Below are 8 point defects in crystals that contain gallium. The columns give their defect formation energy and gap between filled and empty levels. These values come from PBE+D3(BJ) calculations in CP2K.

| crystal | crystal structure | defect | defect formation energy (eV) | gap between filled and empty levels (eV) |
|---|---|---|---|---|
| Ga4TeSe3 | P3m1 | Ga vacancy (site 1 of 4), cell of 31 atoms | 2.6 | 0.000 |
| Al3Ga3As2P4 | Pmm2 | As-on-Al antisite (site 1 of 3), cell of 24 atoms | 2.6 | 0.000 |
| Al3Ga5Se8 | P3m1 | Al vacancy (site 1 of 3), cell of 47 atoms | 2.4 | 0.000 |
| Ga3InTeSe3 | P1 | Se vacancy (site 6 of 6), cell of 31 atoms | 2.0 | 0.300 |
| Ga8Se5S3 | Cm | Se vacancy (site 1 of 5), cell of 31 atoms | 2.9 | 0.331 |
| Ga4TeSe2S | P3m1 | Se-on-Te antisite, cell of 32 atoms | -0.8 | 0.565 |
| Ga3InS4 | P3m1 | S vacancy (site 4 of 4), cell of 31 atoms | 1.9 | 0.808 |
| Ga2SeS | P-6m2 | Se-on-S antisite, cell of 72 atoms | 0.3 | 0.931 |

The gap between filled and empty levels mostly falls as the defect formation energy grows. A few crystals may break this pattern. Compare the Se vacancy in Ga8Se5S3 with the Al vacancy in Al3Ga5Se8. The defect formation energy is higher for the Se vacancy in Ga8Se5S3, at 2.9 eV against 2.4 eV. The gap between filled and empty levels of the Se vacancy in Ga8Se5S3, 0.331 eV, is nevertheless larger than that of the Al vacancy in Al3Ga5Se8, 0.000 eV.

The defects are neutral. Their energies are for atoms exchanged with the pure elements.